**Computed change in volume per atom, distance to the site's neighbours and gap between filled and empty levels across point defects in crystals that contain antimony**

For 8 point defects in crystals that contain antimony, the change in volume per atom, distance to the site's neighbours and gap between filled and empty levels were calculated with r2SCAN+D3(BJ) using the unnamed code, and the results are given below.

| crystal | crystal structure | defect | change in volume (%) | mean distance to neighbours (Å) | gap between filled and empty levels (eV) |
|---|---|---|---|---|---|
| CuSbS2 | Pnma | Au-doped, cell of 32 atoms | 1.43 | 2.4772 | 1.009 |
| AgSbO3 | Fd-3m | P-doped, cell of 40 atoms | -4.19 | 1.7264 | 0.744 |
| Sb2TeSe2 | R3m | Bi-doped, cell of 35 atoms | 0.60 | 2.9536 | 0.530 |
| SbAs3Te6 | P2_1/m | P-doped, cell of 40 atoms | -0.21 | 2.7881 | 0.423 |
| Bi3SbTe3Se3 | Cm | Pb-doped, cell of 30 atoms | -0.82 | 3.1310 | 0.000 |
| Bi3SbTe6 | R3m | 11.1% Sn | -0.65 | 3.0908 | 0.000 |
| Mg3BiSb | P3m1 | Li-doped, −0.8% biaxial strain in the (0001) plane, cell of 30 atoms | -0.25 | 3.1280 | 0.000 |
| InSbTe2S | R3m | P-doped, cell of 35 atoms | -1.72 | 2.5943 | 0.000 |

Averaged over the 3 crystals that contain bismuth, the gap between filled and empty levels is 0.000 eV, compared with 0.541 eV for the rest. In this table, the distance to the site's neighbours tends to fall as the gap between filled and empty levels rises. Compare Bi-doped Sb2TeSe2 and P-doped InSbTe2S: the gap between filled and empty levels is 0.530 eV for Bi-doped Sb2TeSe2 and 0.000 eV for P-doped InSbTe2S, yet the distance to the site's neighbours of Bi-doped Sb2TeSe2, 2.9536 Å, is larger than that of P-doped InSbTe2S, 2.5943 Å.